The table below lists the density, formation energy and mean nearest-neighbour distance of 14 crystals of space group Imma that contain carbon, as calculated with PBEsol in VASP 6.6.1.

```json
[
  {"crystal": "Hf2CN", "density (g/cm³)": 13.50, "formation energy (eV/atom)": -1.5677, "mean nearest-neighbour distance (Å)": 2.269},
  {"crystal": "Hf2TaNbC4", "density (g/cm³)": 12.22, "formation energy (eV/atom)": -0.8668, "mean nearest-neighbour distance (Å)": 2.248},
  {"crystal": "ZrTaC2", "density (g/cm³)": 10.46, "formation energy (eV/atom)": -0.8310, "mean nearest-neighbour distance (Å)": 2.252},
  {"crystal": "TiTaC", "density (g/cm³)": 10.10, "formation energy (eV/atom)": -0.6239, "mean nearest-neighbour distance (Å)": 2.115},
  {"crystal": "Pb2C", "density (g/cm³)": 9.85, "formation energy (eV/atom)": 0.7910, "mean nearest-neighbour distance (Å)": 2.236},
  {"crystal": "ZrHfC2", "density (g/cm³)": 9.77, "formation energy (eV/atom)": -0.9803, "mean nearest-neighbour distance (Å)": 2.313},
  {"crystal": "Nb2CN", "density (g/cm³)": 8.15, "formation energy (eV/atom)": -0.9505, "mean nearest-neighbour distance (Å)": 2.180},
  {"crystal": "NbVC2", "density (g/cm³)": 7.00, "formation energy (eV/atom)": -0.5245, "mean nearest-neighbour distance (Å)": 2.128},
  {"crystal": "Sn2C", "density (g/cm³)": 6.79, "formation energy (eV/atom)": 0.6069, "mean nearest-neighbour distance (Å)": 2.075},
  {"crystal": "Ge2C", "density (g/cm³)": 5.80, "formation energy (eV/atom)": 0.5315, "mean nearest-neighbour distance (Å)": 1.903},
  {"crystal": "Ge4C", "density (g/cm³)": 5.46, "formation energy (eV/atom)": 0.6300, "mean nearest-neighbour distance (Å)": 2.259},
  {"crystal": "SiGeC", "density (g/cm³)": 4.25, "formation energy (eV/atom)": 0.6751, "mean nearest-neighbour distance (Å)": 2.027},
  {"crystal": "SiC2N4", "density (g/cm³)": 3.68, "formation energy (eV/atom)": 0.5916, "mean nearest-neighbour distance (Å)": 1.522},
  {"crystal": "Si2C", "density (g/cm³)": 3.12, "formation energy (eV/atom)": 0.3748, "mean nearest-neighbour distance (Å)": 1.817}
]
```

The density ranges from 3.12 g/cm³ for Si2C to 13.50 g/cm³ for Hf2CN. As a rule, though not always, the crystals whose mean nearest-neighbour distance is larger are also those whose density is higher.

The tendency has exceptions. One is Ge4C, which has a larger mean nearest-neighbour distance than TiTaC (2.259 Å against 2.115 Å) but a density of 5.46 g/cm³, lower than the 10.10 g/cm³ of TiTaC. With a mean nearest-neighbour distance of 2.269 Å, Hf2CN is very close to Ge4C, at 2.259 Å. The density is another matter: 13.50 g/cm³ for Hf2CN, 5.46 g/cm³ for Ge4C. In the series Si2C 3.12 g/cm³, Ge2C 5.80 g/cm³, Sn2C 6.79 g/cm³, Pb2C 9.85 g/cm³, only one element changes, moving down its group, and the density rises at each step. The 3 crystals that contain silicon have a mean density of 3.68 g/cm³, the others one of 9.01 g/cm³.